## Computed ionisation energy and band gap of films with (100) faces

The data set covers 14 films with (100) faces. For each crystal it gives ionisation energy and band gap, calculated with PBE0@PBE using GPAW. The input structures had been relaxed with PBEsol.

| crystal | crystal structure | film | ionisation energy (eV) | band gap (eV) |
|---|---|---|---|---|
| HfO2(100) | P4_2/nmc | 10.7 Å | 7.286 | 6.29 |
| ZrO2(100) | P4_2/nmc | 10.8 Å | 7.337 | 6.12 |
| LaTaSi2O8(100) | I-4m2 | 10.3 Å | 8.571 | 5.70 |
| LiSbBr2F2(100) | Pmn2_1 | 7.8 Å | 7.727 | 4.86 |
| Zn3SeS2(100) | Imm2 | 3.9 Å | 7.165 | 4.60 |
| LiGaS2(100) | Pna2_1 | 6.5 Å | 7.124 | 4.33 |
| SiGeO4(100) | Pmn2_1 | 8.3 Å | 8.681 | 3.74 |
| K2S3(100) | Cmc2_1 | 3.6 Å | 5.870 | 3.60 |
| SnSiO4(100) | Pmn2_1 | 8.9 Å | 8.160 | 2.98 |
| Al2GaP2N(100) | Imm2 | 3.6 Å | 6.308 | 2.88 |
| Ga5SbAs4(100) | Imm2 | 4.1 Å | 5.858 | 2.71 |
| Pb5Te2Se3(100) | C2/m | 6.4 Å | 5.439 | 2.04 |
| Ga3In2As5(100) | C2 | 18.5 Å | 5.408 | 2.01 |
| TeSe5(100) | C2 | 10.5 Å | 6.442 | 1.96 |

Crystals with a higher ionisation energy mostly have a larger band gap as well. SiGeO4(100) and HfO2(100) run against this tendency. The ionisation energy of SiGeO4(100) is higher, at 8.681 eV against 7.286 eV. Yet its band gap is smaller, at 3.74 eV against 6.29 eV.